Nitrogen-doped crystals: maximum gap near the Fermi level, change in volume per atom and distance to the site's neighbours

We calculated the maximum gap near the Fermi level, change in volume per atom and distance to the site's neighbours of 7 nitrogen-doped crystals with GFN1-xTB, using tblite. The values are collected below.

```
crystal,crystal structure,defect,max. gap near the Fermi level (eV),change in volume (%),mean distance to neighbours (Å)
GeC,P3m1,"N-doped, cell of 40 atoms",1.85,1.17,2.10
C,diamond,"N-doped, cell of 54 atoms",5.79,0.44,1.57
WS2,P6_3/mmc,"N-doped, +2% biaxial strain in the (0001) plane, cell of 24 atoms",0.56,-0.18,2.01
Si5SnC6,R3,"N-doped, cell of 24 atoms",2.44,-0.19,1.98
WSeS,P-3m1,"N-doped, +1.5% biaxial strain in the (0001) plane, cell of 24 atoms",0.28,-0.26,2.01
Si4SnC5,P3m1,"N-doped, cell of 30 atoms",1.54,-0.75,1.95
WMoS4,P-6m2,"N-doped, cell of 24 atoms",0.22,-1.25,2.00
```

Across the table the change in volume per atom ranges from -1.25 % for N-doped WMoS4 to 1.17 % for N-doped GeC. Sorting by maximum gap near the Fermi level roughly sorts by change in volume per atom too: a larger maximum gap near the Fermi level mostly goes with a larger change in volume per atom. N-doped C and N-doped GeC break the pattern. N-doped C has the larger maximum gap near the Fermi level, 5.79 eV to 1.85 eV, but its change in volume per atom is smaller, 0.44 % to 1.17 %. Among the 3 crystals that contain sulfur, the change in volume per atom averages -0.56 %. The other crystals average 0.17 %.